# Comparison of crystals of space group Amm2 by calculated transverse speed of sound, Young's modulus and formation energy

The table reports transverse speed of sound, Young's modulus and formation energy for 6 crystals of space group Amm2. These values were not measured but calculated, with PBE in VASP.

```
crystal       transverse speed of sound (km/s)  Young's modulus (GPa)  formation energy (eV/atom)
Zr3Ru2WSi3                                3.56                  270.7                       −0.83
Ca2ZnPt                                   1.91                   54.0                       −0.65
Al4SbAs3                                  3.11                   90.7                       −0.38
Na4Ag2SbAs                                1.87                   36.9                       −0.38
Al2Ga2SbAs2P                              3.01                   94.6                       −0.33
TiCrH                                     3.52                  180.8                       −0.05
```

The highest formation energy in the table is found for TiCrH (−0.05 eV/atom), and the lowest formation energy for Zr3Ru2WSi3 (−0.83 eV/atom). For the crystals considered here, transverse speed of sound and formation energy vary largely independently of each other. The formation energy of Zr3Ru2WSi3 is −0.83 eV/atom, that of TiCrH is −0.05 eV/atom, although their transverse speeds of sound are close, at 3.56 km/s and 3.52 km/s.